Calculated surface energy and work function of films with (010) faces that contain silicon

Calculations with PBEsol in SIESTA 5.4.2 give the surface energy and work function of 11 films with (010) faces that contain silicon, collected in the table.

```
crystal          crystal structure    film  surface energy (J/m²)  work function (eV)
SrZn2Si2(010)                 Imm2   8.9 Å                    0.9                3.26
NiSi2P3(010)                  Imm2  11.1 Å                    1.0                5.50
Si3Ge3SnC(010)                  Cm   9.6 Å                    1.2                4.61
Pt2SiGe(010)                P2_1/m   3.6 Å                    1.3                4.85
TiSi(010)                     Cmmm  10.3 Å                    1.5                3.47
Fe3NiSi2(010)                 Amm2   3.9 Å                    2.0                4.62
TiVSi4(010)                   Amm2   5.2 Å                    2.2                4.35
TiNbSi4(010)                  Amm2   3.5 Å                    2.4                4.52
TiPtSi(010)                   Pnma   3.8 Å                    2.5                4.34
WMo3Si8(010)                  Immm   3.9 Å                    2.7                4.38
TiCo2MoSi2(010)             Pmc2_1   6.9 Å                    3.3                3.81
```

Across these crystals, the surface energy does not follow the work function in any evident way.